## Notes on films that contain nickel: work function and density of states near the Fermi level

The table lists 15 films that contain nickel with their work function and density of states near the Fermi level. All values were calculated with PBE in VASP. The geometries were not relaxed with the same method. They had been relaxed with PBEsol in advance.

```
crystal,crystal structure,film,work function (eV),DOS within 0.2 eV of the Fermi level (states/eV per atom)
YNi2B2C(100),I4/mmm,7.0 Å,4.08,0.47
YNi2Si2(100),I4/mmm,7.9 Å,4.17,0.67
SrNi2Ge2(101),I4/mmm,11.5 Å,4.34,0.66
Ti2NiPtSi2(010),P2_1/m,5.6 Å,4.50,1.00
NiRu2(11-20),P-3m1,5.3 Å,4.51,1.44
GaNi2As(100),Pmn2_1,3.4 Å,4.51,0.79
NiPd(11-20),R-3m,6.6 Å,4.52,1.56
Be3Ni(100),I4/mmm,7.8 Å,4.57,0.31
NiCuAg4Sn2(100),–,"9 Å, Cu at the surface",4.58,0.45
Al3NiCu(11-20),P3m1,4.1 Å,4.63,0.48
NiPtSi2(010),Pmc2_1,17.3 Å,4.68,0.43
NiMo3(111),Cu3Au type,6.6 Å,4.79,1.31
NiAs(010),Cmc2_1,16.2 Å,4.84,0.50
CoNiSi2(100),P2_1,13.2 Å,4.93,0.35
CoNiCu(100),C2/m,18.3 Å,5.21,1.02
```

Of all entries, CoNiCu(100) has the largest work function (5.21 eV). At the other end stands YNi2B2C(100), with 4.08 eV. Here the work function does not follow the density of states near the Fermi level in any clear way. We may divide the table into two groups. The 3 crystals that contain copper have a mean work function of 4.81 eV. The others have one of 4.54 eV.